Films with (11-20) faces: band gap and ionisation energy

The table below lists the band gap and ionisation energy of 12 films with (11-20) faces, all calculated with PBE in the unnamed code.

```
crystal              crystal structure    film  band gap (eV)  ionisation energy (eV)
Y3In2N5(11-20)                    R-3m   6.9 Å          0.519                     3.6
Si3PbC4(11-20)                    P3m1   8.1 Å          0.263                     4.2
CaTiTeO2(11-20)                   P3m1   5.5 Å          0.815                     4.3
AlGaAsN(11-20)                    P3m1   7.2 Å          0.507                     5.0
Zn2Cd2Te3Se(11-20)                 R3m   6.7 Å          1.505                     5.3
ScInCdO4(11-20)                    R3m   5.2 Å          1.324                     5.4
Zn2Hg2TeSe2S(11-20)                R3m   8.6 Å          1.048                     5.5
ZnHg4S5(11-20)                     R3m   6.2 Å          1.078                     5.7
Al2Ga3P5(11-20)                    R3m   3.9 Å          2.053                     5.8
Cd4SeS3(11-20)                    P3m1  10.6 Å          1.552                     5.9
MgZnSeS(11-20)                    P3m1  10.1 Å          2.442                     6.0
CaClF(11-20)                  P6_3/mmc   5.9 Å          4.831                     6.7
```

Of the crystals in the table, CaClF(11-20) has the highest ionisation energy, 6.7 eV, and Y3In2N5(11-20) the lowest, 3.6 eV. As a rule, the ionisation energy and the band gap rise together here, although the rule need not hold for every pair. A case that runs against it is Zn2Hg2TeSe2S(11-20), whose ionisation energy of 5.5 eV exceeds the 5.3 eV of Zn2Cd2Te3Se(11-20), while its band gap of 1.048 eV is smaller than the value for Zn2Cd2Te3Se(11-20), 1.505 eV.